### Static permittivity, lattice parameter b, effective electron mass and lattice parameter a of crystals of space group Pnc2

The following 6 crystals of space group Pnc2 are listed with their static permittivity, lattice parameter b, effective electron mass and lattice parameter a, as calculated with PBEsol in the program VASP.

| crystal | static relative permittivity | b (Å) | electron mass (mₑ) | a (Å) |
|---|---|---|---|---|
| TiGeO4 | 25.6 | 4.4784 | 1.378 | 4.8442 |
| SnSiO4 | 16.4 | 4.4703 | 0.270 | 4.8719 |
| ZrTiO4 | 40.7 | 4.8147 | 2.570 | 5.0076 |
| GeSnO4 | 15.7 | 4.5674 | 0.181 | 5.0155 |
| ZrHfO4 | 24.7 | 4.9340 | 1.247 | 5.1977 |
| HfSnO4 | 16.4 | 4.8597 | 0.421 | 5.2075 |

The largest effective electron mass in the table belongs to ZrTiO4 (2.570 mₑ), the smallest to GeSnO4 (0.181 mₑ). There is a tendency for a larger effective electron mass to go with a higher static permittivity. Taking the 3 crystals that contain tin as a group, their mean effective electron mass is 0.291 mₑ. The remaining crystals average 1.732 mₑ.